This table collects calculated maximum shift of a host atom and defect formation energy for 11 point defects in crystals that contain nitrogen, obtained with SevenNet-l3i5 in SevenNet.

```
crystal     crystal structure                                             defect  max. shift of a host atom (Å)  defect formation energy (eV)
MgZnSi2N4                P2_1   Si-on-N antisite (site 2 of 4), cell of 32 atoms                           0.41                         6.467
InAlN2                     Cm                  In interstitial, cell of 37 atoms                           1.30                         6.430
Ti2N                 I4_1/amd                  Ti interstitial, cell of 31 atoms                           1.00                         5.555
ScInN2                   P3m1                  In interstitial, cell of 37 atoms                           0.83                         4.287
AlGa3In4N8                P-4                   N interstitial, cell of 33 atoms                           0.61                         2.839
TiGa3N4                 Pm-3m                   N interstitial, cell of 33 atoms                           0.66                         1.681
Ga3AlN4                 P-43m                   H interstitial, cell of 33 atoms                           0.18                         1.595
TiVCN                     R3m                   H interstitial, cell of 29 atoms                           0.19                         1.308
YSc2N3                 P4/mmm   Y-on-Sc antisite (site 2 of 3), cell of 48 atoms                           0.08                         0.486
TaBiSN2                 P-6m2          N vacancy (4-fold site), cell of 29 atoms                           0.23                         0.143
AlIn5N6                  P3m1  Al-on-In antisite (site 2 of 5), cell of 36 atoms                           0.26                        -2.787
```

Crystals with a higher defect formation energy mostly have a larger maximum shift of a host atom as well. The Si-on-N antisite in MgZnSi2N4 goes against this tendency: its defect formation energy is higher than that of the In interstitial in ScInN2 (6.467 eV against 4.287 eV), yet its maximum shift of a host atom is smaller (0.41 Å against 0.83 Å). Although the Si-on-N antisite in MgZnSi2N4 and the In interstitial in InAlN2 are close in defect formation energy (6.467 eV against 6.430 eV), their maximum shifts of a host atom are clearly apart: 0.41 Å for the Si-on-N antisite in MgZnSi2N4 and 1.30 Å for the In interstitial in InAlN2. The defect formation energy ranges from -2.787 eV for the Al-on-In antisite in AlIn5N6 to 6.467 eV for the Si-on-N antisite in MgZnSi2N4.